## Data set: crystals that contain calcium and their formation energy and band gap

The table lists 9 crystals that contain calcium together with their formation energy and band gap. All values were calculated with PBE+D3 in SIESTA 5.4.2.

```
crystal       structure  formation energy (eV/atom)  band gap (eV)
CaMgGe     half-Heusler                     -0.5470           0.88
Ca3Se2S           P-6m2                     -2.1904           2.00
CaSb2O6           P-31m                     -1.7757           2.26
CaAs2O6           P-31m                     -1.6629           2.87
CaHgF4             Cmmm                     -2.8122           2.91
Ca3CdF8           Pm-3m                     -3.7002           5.00
CaMgF4             Cmcm                     -3.8005           5.82
CaMgF4           Pmn2_1                     -3.8141           6.34
Rb2CaMgF6         Fm-3m                     -3.5685           6.76
```

There is a general trend between the formation energy and the band gap. It is not strict, but a higher formation energy mostly means a smaller band gap. An example against the trend is CaAs2O6 compared with Ca3Se2S. With -1.6629 eV/atom against -2.1904 eV/atom, CaAs2O6 has the higher formation energy. Its band gap, however, is larger: 2.87 eV against 2.00 eV.

The band gap ranges from 0.88 eV for CaMgGe to 6.76 eV for Rb2CaMgF6. So Rb2CaMgF6 has the largest value, and CaMgGe has the smallest. We now average the band gap over two groups. For the 5 crystals that contain fluorine, the mean is 5.37 eV. For all others it is 2.00 eV.

With PBE+D3, calculated band gaps usually come out smaller than measured band gaps.